The table lists the band gaps of 6 crystals that contain bromine, calculated with HSE06+D3(BJ) in VASP. All structures were taken from prior relaxations with r2SCAN. The mean atomic mass in the table was not a calculated result but followed from the formula.

```
crystal          structure  mean atomic mass (u)  band gap (eV)
Ag4Br3Cl             P-43m                    88            2.5
Ag2BrCl              P-4m2                    83            2.6
Ag4BrCl3             P-43m                    77            2.6
CsPbBr3   cubic perovskite                   116            2.4
AgBr           zinc blende                    94            2.4
RbKIBr              P4/mmm                    83            5.1
```

The band gap mostly fell as the mean atomic mass rose across the table. RbKIBr (mean atomic mass 83 u, band gap 5.1 eV) and Ag4BrCl3 (mean atomic mass 77 u, band gap 2.6 eV) did not fit: the crystal with the higher mean atomic mass had the larger band gap.